## Calculated maximum shift of a host atom and defect formation energy for point defects in crystals that contain gallium

Below are 7 point defects in crystals that contain gallium. For each one, the table gives maximum shift of a host atom and defect formation energy. The values come from PBE calculations in VASP 6.6.1.

<table>
<tr><th>crystal</th><th>crystal structure</th><th>defect</th><th>max. shift of a host atom (Å)</th><th>defect formation energy (eV)</th></tr>
<tr><td>Ga3Sb2P</td><td>P3m1</td><td>Sb vacancy (site 3 of 4), cell of 35 atoms</td><td>2.966</td><td>2.1</td></tr>
<tr><td>Al3Ga3AsP5</td><td>Cm</td><td>P interstitial, cell of 25 atoms</td><td>0.740</td><td>3.3</td></tr>
<tr><td>GaInSbAs</td><td>P3m1</td><td>Ga vacancy (next to 4 As), cell of 31 atoms</td><td>0.510</td><td>2.5</td></tr>
<tr><td>Ga5InP6</td><td>P3m1</td><td>In-on-P antisite (site 5 of 6), cell of 36 atoms</td><td>0.229</td><td>2.9</td></tr>
<tr><td>GaInSbP</td><td>Pmm2</td><td>P-on-In antisite, −1.6% biaxial strain in the (001) plane, cell of 32 atoms</td><td>0.203</td><td>1.5</td></tr>
<tr><td>AlGaInAs3</td><td>P3m1</td><td>As-on-In antisite, cell of 24 atoms</td><td>0.073</td><td>1.3</td></tr>
<tr><td>AlGa4InSb6</td><td>P3m1</td><td>Al-on-Ga antisite (site 3 of 4), cell of 36 atoms</td><td>0.005</td><td>0.0</td></tr>
</table>

The largest maximum shift of a host atom in the table belongs to the Sb vacancy in Ga3Sb2P. The smallest belongs to the Al-on-Ga antisite in AlGa4InSb6. Sort the crystals by defect formation energy. The maximum shift of a host atom then mostly rises along the list. So a higher defect formation energy tends to go with a larger maximum shift of a host atom. The In-on-P antisite in Ga5InP6 and the Sb vacancy in Ga3Sb2P are one exception. The defect formation energy of the In-on-P antisite in Ga5InP6 is higher (2.9 eV against 2.1 eV). But its maximum shift of a host atom is smaller (0.229 Å against 2.966 Å). The defects are neutral. Their energies are for atoms exchanged with the pure elements.